### Crystals of space group I4/mmm and their calculated mean nearest-neighbour distance and formation energy

Each of the 10 crystals of space group I4/mmm in the table was calculated with PET-OMAD-S using UPET 0.3.1, and the columns give their mean nearest-neighbour distance and formation energy.

```
crystal    mean nearest-neighbour distance (Å)  formation energy (eV/atom)
Ga4Ag3                                    2.85                        0.01
In4Ag3                                    2.98                        0.01
Al4Ag3                                    2.80                       -0.03
SrAg2Sn2                                  2.91                       -0.39
Pb3Te2Se                                  3.10                       -0.41
YAu2Si2                                   2.56                       -0.65
TaP2                                      2.64                       -0.65
Mg4Te2SeS                                 2.66                       -1.05
TaNb2N3                                   2.15                       -1.17
Ba3Y2S6                                   2.71                       -2.07
```

The mean formation energy is -0.10 eV/atom for the 4 crystals that contain silver and -1.00 eV/atom for all other crystals in the table. If the crystals are compared in pairs, the one with the higher formation energy mostly has the larger mean nearest-neighbour distance too. The trend does not hold for Ga4Ag3 and Pb3Te2Se. With 0.01 eV/atom, Ga4Ag3 has the higher formation energy (against -0.41 eV/atom for Pb3Te2Se), but its mean nearest-neighbour distance is smaller: 2.85 Å against 3.10 Å.